### Phosphorus-doped crystals that contain selenium: computed change in volume per atom and distance to the site's neighbours

The table below lists the change in volume per atom and distance to the site's neighbours of 12 phosphorus-doped crystals that contain selenium, all calculated with LDA in CP2K 2026.2.

| crystal | crystal structure | defect | change in volume (%) | mean distance to neighbours (Å) |
|---|---|---|---|---|
| BiSb3Te5Se | R3m | P-doped, cell of 30 atoms | -2.28 | 2.640 |
| Mo2Te3Se | Pmm2 | P-doped, cell of 24 atoms | -2.18 | 2.361 |
| ZrSnSe3S | P3m1 | P-doped, cell of 24 atoms | -2.05 | 2.555 |
| GeSb2Te3Se | Pm | P-doped, cell of 28 atoms | -1.93 | 2.478 |
| Sb2Te2Se | R-3m | P-doped, cell of 35 atoms | -1.48 | 2.618 |
| Sb4Te5Se | R3m | P-doped, cell of 40 atoms | -1.21 | 2.694 |
| Bi3Se4 | R-3m | P-doped, cell of 28 atoms | -0.91 | 2.935 |
| GeSb2Te2Se2 | R-3m | P-doped, cell of 28 atoms | -0.76 | 2.820 |
| HgSe | zinc blende | P-doped, cell of 54 atoms | -0.73 | 2.436 |
| TiMoSe2S2 | P3m1 | P-doped, cell of 24 atoms | -0.30 | 2.380 |
| Sn2SeO3 | R-3m | P-doped, cell of 24 atoms | 0.47 | 2.524 |
| Zr2SeS3 | P3m1 | P-doped, cell of 24 atoms | 1.41 | 2.487 |

With 2.935 Å, P-doped Bi3Se4 shows the largest distance to the site's neighbours of the set, whereas P-doped Mo2Te3Se, at 2.361 Å, shows the smallest distance to the site's neighbours. Within this set, the distance to the site's neighbours and the change in volume per atom do not follow each other in any clear way.